Calculated band gap and lattice parameter a for crystals of space group P-42_1m

For 7 crystals of space group P-42_1m, we calculated the band gap and lattice parameter a with LDA, using VASP 6.6.1. The results are collected in the table that follows. Unlike the other columns, the mean atomic mass requires no calculation of the crystal. The formula alone fixes it.

| crystal | band gap (eV) | a (Å) | mean atomic mass (u) |
|---|---|---|---|
| NbMoO4 | 0.00 | 4.867 | 42 |
| TaMoO4 | 0.00 | 4.872 | 57 |
| NaGe5 | 0.00 | 5.569 | 64 |
| NaAg2PS4 | 1.29 | 5.461 | 50 |
| SnSiO4 | 2.24 | 4.436 | 35 |
| HfTiO4 | 2.37 | 4.666 | 48 |
| SiGeO4 | 3.26 | 4.269 | 27 |

As a rule of thumb, the band gap runs against the lattice parameter a here. A crystal whose lattice parameter a is larger mostly has a band gap that is smaller. Compare NaAg2PS4 and NbMoO4: the lattice parameter a is larger for NaAg2PS4 (5.461 Å, against 4.867 Å), while the band gap is larger (1.29 eV, against 0.00 eV).